# A table of crystals that contain nickel with their density and volume per atom

This table holds calculated density and volume per atom for 9 crystals that contain nickel. The method was PBE, run in the unnamed plane-wave code. Bear in mind that the mean atomic mass is not a computed value. The formula fixes it.

```
crystal   structure  mean atomic mass (u)  density (g/cm³)  volume per atom (Å³)
NiPt4      P6_3/mmc                   168            18.73                  14.9
NiBr3     ReO3 type                    75             4.16                  29.8
NiGe         P4/mmm                    66             8.27                  13.2
Ni2Ge      P6_3/mmc                    63             8.81                  11.9
Al4NiPd3      Im-3m                    61             7.19                  14.0
NiSbH      P6_3/mmc                    60             7.88                  12.7
Ni2Si        P6/mmm                    48             7.14                  11.3
AlNi      rock salt                    43             4.96                  14.3
NiO       NiAs type                    37             6.61                   9.4
```

Here mean atomic mass and volume per atom mostly rise together. A higher mean atomic mass usually comes with a larger volume per atom. Ni2Ge and AlNi break the pattern. With 63 u against 43 u, Ni2Ge has the higher mean atomic mass. Its volume per atom of 11.9 Å³ is smaller than the 14.3 Å³ of AlNi.

As a rule, PBE gives slightly large volumes. The densities are then slightly too low.